# Computed values of outward shift of the neighbours and maximum shift of a host atom for point defects in crystals that contain tungsten

This table presents the outward shift of the neighbours and maximum shift of a host atom of 13 point defects in crystals that contain tungsten. The values were computed with PET-OMat-S+D3(BJ) using UPET 0.3.1.

```
crystal     crystal structure                                                                defect  mean outward shift of neighbours (Å)  max. shift of a host atom (Å)
W4TeSe7                  P3m1                      Te-on-W antisite (site 3 of 4), cell of 36 atoms                                 0.259                           0.52
WMoO4                   P-6m2  Mo vacancy, +2% biaxial strain in the (0001) plane, cell of 23 atoms                                 0.096                           0.14
W3MoTe2Se6               P3m1                     Te-on-Se antisite (site 3 of 6), cell of 36 atoms                                 0.090                           0.10
WMoSeS3                  P3m1                      S-on-Mo antisite (next to 6 S), cell of 36 atoms                                 0.059                           0.09
WMoTeSe3                 P3m1                            Se vacancy (site 6 of 6), cell of 35 atoms                                 0.039                           0.11
Sr2MgWO6                 I4/m                                    W-on-Mg antisite, cell of 40 atoms                                 0.035                           0.12
W3MoSe4S4                Pmm2                      Se-on-S antisite (site 1 of 2), cell of 24 atoms                                 0.025                           0.03
WMo3Se5S3                P3m1                             S vacancy (site 3 of 3), cell of 35 atoms                                 0.023                           0.13
W2Mo2SeS7                  Pm                      W-on-Mo antisite (next to 6 S), cell of 24 atoms                                 0.003                           0.01
WMoSe4                  P-6m2                                    W-on-Mo antisite, cell of 24 atoms                                 0.003                           0.01
WMo3S8                   Pmm2                            Mo vacancy (site 2 of 3), cell of 23 atoms                                -0.026                           0.03
WMoS4                     R3m                                          Mo vacancy, cell of 23 atoms                                -0.031                           0.04
W2Se3S                   P3m1                            Se vacancy (site 3 of 3), cell of 23 atoms                                -0.061                           0.07
```

Among the crystals in the table, the Te-on-W antisite in W4TeSe7 has the largest outward shift of the neighbours, at 0.259 Å, while the Se vacancy in W2Se3S has the smallest, at -0.061 Å. As a rule, those crystals whose outward shift of the neighbours is larger also have a maximum shift of a host atom that is larger.

Not every pair follows the trend. The S-on-Mo antisite in WMoSeS3, whose outward shift of the neighbours is larger than that of the S vacancy in WMo3Se5S3 (0.059 Å versus 0.023 Å), has a maximum shift of a host atom of 0.09 Å, which is smaller than the 0.13 Å found for the S vacancy in WMo3Se5S3. The W-on-Mo antisite in W2Mo2SeS7 and the Se vacancy in W2Se3S also run against the tendency: the outward shift of the neighbours is larger for the W-on-Mo antisite in W2Mo2SeS7, at 0.003 Å compared with -0.061 Å, while the maximum shift of a host atom of the W-on-Mo antisite in W2Mo2SeS7, 0.01 Å, is smaller than that of the Se vacancy in W2Se3S, 0.07 Å. A mean outward shift of the neighbours of 0.129 Å is found for the 3 entries that contain tellurium, against 0.013 Å for the rest of the table.